## Band gaps for crystals of space group C222_1

Below are the band gaps of 7 crystals of space group C222_1. These were computed, not measured. We used PBE+D3(BJ) as run in GPAW 26.7.0. A prior relaxation with PBE supplied the crystal structures. The mean atomic mass in the table followed directly from each formula.

| crystal | band gap (eV) | mean atomic mass (u) |
|---|---|---|
| In3SbP2 | 0.000 | 88.0 |
| AlGa2AsPN | 0.723 | 47.7 |
| SnO2 | 2.063 | 50.2 |
| GeO2 | 3.288 | 34.9 |
| SiGeO4 | 4.256 | 27.5 |
| SiO2 | 5.556 | 20.0 |
| CO2 | 6.889 | 14.7 |

CO2 had the largest band gap in the table, 6.889 eV. In3SbP2 had the smallest, 0.000 eV. We saw a tendency in the table. Where the band gap was larger, the mean atomic mass was mostly lower. Compare SnO2 with AlGa2AsPN. The band gap of SnO2 was 2.063 eV, that of AlGa2AsPN was 0.723 eV. The mean atomic mass came to 50.2 u and 47.7 u. So the mean atomic mass of SnO2 was higher, against the tendency. We followed one group downward: CO2 6.889 eV, SiO2 5.556 eV, GeO2 3.288 eV, SnO2 2.063 eV. The band gap dropped at each step.